**Calculated formation energy and mean nearest-neighbour distance of crystals of space group P6/mmm that contain nickel**

The table collects calculated formation energy and mean nearest-neighbour distance for 11 crystals of space group P6/mmm that contain nickel. The method was PET-OMat-S, and the program UPET.

| crystal | formation energy (eV/atom) | mean nearest-neighbour distance (Å) |
|---|---|---|
| LaNi2Si3 | -0.60 | 2.5399 |
| AlNi | -0.50 | 2.4555 |
| Ni6MoSi6 | -0.45 | 2.3828 |
| La2Zn3Ni4Ge3 | -0.43 | 2.6302 |
| BaAl9Ni2 | -0.38 | 2.5435 |
| LuNi5 | -0.34 | 2.4694 |
| InNi | -0.19 | 2.6444 |
| GdCo3Ni2 | -0.16 | 2.5045 |
| SrZrNi10 | -0.13 | 2.4727 |
| CaNi5 | -0.11 | 2.4891 |
| SrNi5 | -0.02 | 2.5177 |

In this table, formation energy and mean nearest-neighbour distance show no clear relation to each other. Of all the crystals listed, SrNi5 has the highest formation energy (-0.02 eV/atom) and LaNi2Si3 the lowest (-0.60 eV/atom).